## Computed maximum gap near the Fermi level and distance to the site's neighbours for point defects in crystals that contain cadmium

This table gives the maximum gap near the Fermi level and distance to the site's neighbours of 8 point defects in crystals that contain cadmium. All values were calculated with PBEsol using Quantum ESPRESSO 7.5.

```
crystal   crystal structure                                                                defect  max. gap near the Fermi level (eV)  mean distance to neighbours (Å)
SrCd2As2              P-3m1  La-doped, +1.2% biaxial strain in the (0001) plane, cell of 30 atoms                               0.218                            3.099
CdPbSeS                 R3m                                            In-doped, cell of 28 atoms                               0.236                            2.807
ZnCd4Se5              I-4m2                                                                 20% P                               0.399                            2.525
CdS                    Imm2                    6.25% As, +0.75% biaxial strain in the (110) plane                               0.674                            2.571
ZnCdSe2               P-4m2                                            Mg-doped, cell of 32 atoms                               0.794                            2.567
CaCd2P2               P-3m1                                            Li-doped, cell of 30 atoms                               0.958                            2.759
CsCdF3     cubic perovskite                                            Cu-doped, cell of 40 atoms                               1.951                            2.096
CdSeO3                 Pnma                                                                25% Sb                               2.015                            1.938
```

The smallest maximum gap near the Fermi level in this set is that of La-doped SrCd2As2 (0.218 eV), and the largest is that of CdSeO3 with 25% Sb (2.015 eV). In general, the maximum gap near the Fermi level is smaller where the distance to the site's neighbours is larger, though not in every case. This does not hold for Li-doped CaCd2P2 and ZnCd4Se5 with 20% P. Although the distance to the site's neighbours of Li-doped CaCd2P2 is larger (2.759 Å compared with 2.525 Å), its maximum gap near the Fermi level of 0.958 eV is larger than the 0.399 eV of ZnCd4Se5 with 20% P.